For each of 9 crystals of three elements, the band gap, effective electron mass and effective hole mass were calculated using r2SCAN as implemented in GPAW, and the results are collected in the following table. Structural relaxation had been carried out with PBEsol before the present calculations.

<table>
<tr><th>crystal</th><th>band gap (eV)</th><th>electron mass (mₑ)</th><th>hole mass (mₑ)</th></tr>
<tr><td>GaAlN2 (R3m)</td><td>3.4</td><td>0.24</td><td>0.5</td></tr>
<tr><td>AlInO3 (P6_3/mmc)</td><td>3.0</td><td>0.29</td><td>1.5</td></tr>
<tr><td>LuGa3O6 (Cm)</td><td>2.9</td><td>0.29</td><td>1.3</td></tr>
<tr><td>RbAgBr2 (P-3m1)</td><td>2.8</td><td>0.30</td><td>1.2</td></tr>
<tr><td>ScGaO3 (R3m)</td><td>2.6</td><td>0.30</td><td>0.7</td></tr>
<tr><td>PtAsN (P2_13)</td><td>0.9</td><td>0.34</td><td>0.4</td></tr>
<tr><td>HfNiSi (half-Heusler)</td><td>0.9</td><td>0.66</td><td>0.6</td></tr>
<tr><td>GaInN2 (I-42d)</td><td>0.9</td><td>0.09</td><td>0.2</td></tr>
<tr><td>Ge2Bi2Te5 (Cm)</td><td>0.3</td><td>0.16</td><td>0.2</td></tr>
</table>

Across the table, the band gap is largest for GaAlN2 (3.4 eV) and smallest for Ge2Bi2Te5 (0.3 eV). There is a broad tendency for the band gap to increase with the effective hole mass: entries with a larger effective hole mass mostly show a larger band gap.

RbAgBr2 and GaAlN2 provide a counterexample. The effective hole mass of RbAgBr2 is larger (1.2 mₑ against 0.5 mₑ), but the band gap of RbAgBr2 is smaller (2.8 eV against 3.4 eV). The mean band gap is 2.8 eV for the 3 crystals that contain oxygen and 1.5 eV for those that do not.